For 13 crystals of space group P-4m2, PBEsol calculations in VASP yield the elastic constant C33, density and bulk modulus shown in the table.

| crystal | C33 (GPa) | density (g/cm³) | bulk modulus (GPa) |
|---|---|---|---|
| Hg2SeS | 66.0 | 7.8 | 55.5 |
| Gd2O3 | 198.7 | 7.6 | 112.0 |
| Zr3HfO8 | 318.8 | 7.3 | 194.8 |
| In2BiAs | 60.6 | 6.5 | 44.0 |
| Zn3CdO4 | 158.2 | 6.0 | 133.6 |
| GaBSb2 | 126.0 | 5.9 | 71.9 |
| InAgSe2 | 67.7 | 5.8 | 54.5 |
| LiIn3Sb2Te2 | 39.0 | 5.3 | 32.6 |
| Cd2SeS | 69.1 | 5.3 | 56.9 |
| AlGa3Sb2As2 | 92.1 | 5.1 | 59.1 |
| SiGeSn2 | 88.3 | 5.1 | 57.3 |
| Zn2SeS | 97.9 | 4.8 | 71.4 |
| CsKMgSe2 | 45.4 | 3.5 | 25.3 |

Zr3HfO8 has the highest elastic constant C33 in the table, at 318.8 GPa, and LiIn3Sb2Te2 the lowest, at 39.0 GPa. The elastic constant C33 and the bulk modulus mostly increase together across the table. One exception is Gd2O3 compared with Zn3CdO4. Its elastic constant C33 is higher (198.7 GPa against 158.2 GPa), while its bulk modulus is lower (112.0 GPa against 133.6 GPa). Averaged over the 3 crystals that contain oxygen, the elastic constant C33 is 225.2 GPa. The other crystals average 75.2 GPa.